Computed values: change in volume per atom, substitution energy and distance to the site's neighbours of magnesium-doped crystals

Here we look at 9 magnesium-doped crystals. For each one, the table gives the change in volume per atom, substitution energy and distance to the site's neighbours as calculated with SevenNet-0 using SevenNet.

```
crystal      crystal structure                                                                defect  change in volume (%)  substitution energy (eV)  mean distance to neighbours (Å)
Li6BiSb                   R-3m  Mg-doped, −0.5% biaxial strain in the (0001) plane, cell of 32 atoms                  0.87                       0.6                            3.077
Al2GaInAsP3                 Cm                                            Mg-doped, cell of 48 atoms                  0.82                       0.6                            2.519
GaAlP2                   P-4m2                                            Mg-doped, cell of 32 atoms                  1.38                       0.1                            2.503
LiC                       Immm     Mg-doped, −1% biaxial strain in the (001) plane, cell of 64 atoms                  0.27                      -0.5                            2.349
Zn3CdSeS3                 P3m1    Mg-doped, +3% biaxial strain in the (0001) plane, cell of 32 atoms                  0.42                      -1.3                            2.474
PbS                  rock salt                                            Mg-doped, cell of 32 atoms                 -2.15                      -1.3                            2.774
Zn2Cd3HgS6                  Cm                                            Mg-doped, cell of 36 atoms                 -0.72                      -1.6                            2.457
Cu3Ag3N2                 P-4m2                                            Mg-doped, cell of 32 atoms                 -0.64                      -1.7                            2.055
InGaZnO4                   R3m                                            Mg-doped, cell of 49 atoms                 -0.10                      -2.5                            2.016
```

Next, compare distance to the site's neighbours and substitution energy. In this table, a larger distance to the site's neighbours usually goes along with a higher substitution energy. Looking closely, Mg-doped PbS and Mg-doped GaAlP2 do not fit the pattern. The distance to the site's neighbours is 2.774 Å for Mg-doped PbS and 2.503 Å for Mg-doped GaAlP2, while the substitution energy is -1.3 eV for Mg-doped PbS and 0.1 eV for Mg-doped GaAlP2, so the substitution energy of Mg-doped PbS is lower. Splitting the table into two groups helps. Those that contain zinc, 3 crystals in all, average -1.8 eV in substitution energy, compared with -0.4 eV for the rest. Compare Mg-doped GaAlP2 and Mg-doped Zn3CdSeS3: their distance to the site's neighbours is nearly the same (2.503 Å and 2.474 Å), but their substitution energy differs clearly (0.1 eV and -1.3 eV).

Keep in mind that the defects are neutral and that their energies are given for exchange of atoms with the pure elements.